## Maximum atomic spin moment and distance to the site's neighbours for a set of point defects in crystals that contain iron

For 7 point defects in crystals that contain iron, the table gives the maximum atomic spin moment and distance to the site's neighbours. The calculations used r2SCAN+rVV10 as implemented in the unnamed code.

```
crystal   crystal structure                      defect  max. spin moment of an atom (μB)  mean distance to neighbours (Å)
FeSi              CsCl type  Co-doped, cell of 32 atoms                              0.91                            2.358
FePS                 P2_1/c                      25% Si                              1.11                            2.293
Fe3Ge                 Fm-3m  Si-doped, cell of 32 atoms                              2.71                            2.439
Fe                      fcc                     3.7% Co                              2.91                            2.562
Fe4Co3Ni              Im-3m  Mn-doped, cell of 32 atoms                              3.08                            2.458
FePt3                P4/mmm  Ni-doped, cell of 32 atoms                              3.60                            2.734
BiFeO3                  R3c   P-doped, cell of 40 atoms                              3.90                            2.235
```

Across the table, the distance to the site's neighbours does not predict the maximum atomic spin moment in any clear way.